What we had here were 7 crystals that contain zinc, and for each of them we calculated the band gap and effective electron mass with PBEsol+U, using VASP. All the crystal structures had been relaxed beforehand with PBE, and those were the structures the calculations used.

```
crystal	band gap (eV)	electron mass (mₑ)
Zn5CdSeS5 (P3m1)	1.294	0.15
MgZnF4 (P-42_1m)	5.226	0.50
MgZn2O3 (Cmc2_1)	1.891	0.25
Zn2CdO3 (Cmc2_1)	0.458	0.10
Ca2Zn3Te3Se2 (R3m)	0.617	0.14
ZnSiN2 (P3m1)	0.951	0.24
Zn3Cd4Te6Se (R3m)	0.418	0.06
```

MgZnF4 stood out with the largest effective electron mass of the set, 0.50 mₑ, and Zn3Cd4Te6Se with the smallest effective electron mass, 0.06 mₑ. As a tendency rather than a strict rule, the crystals with the larger band gaps also had the larger effective electron masses.

One exception was Zn5CdSeS5 against ZnSiN2. Zn5CdSeS5 had the larger band gap (1.294 eV against 0.951 eV), yet its effective electron mass was smaller, 0.15 mₑ against 0.24 mₑ. The 3 crystals that contain cadmium had a mean effective electron mass of 0.10 mₑ, compared with 0.28 mₑ for the others.

Calculations like these did not tell us whether all of these crystals can be made, and some of them exist only on paper.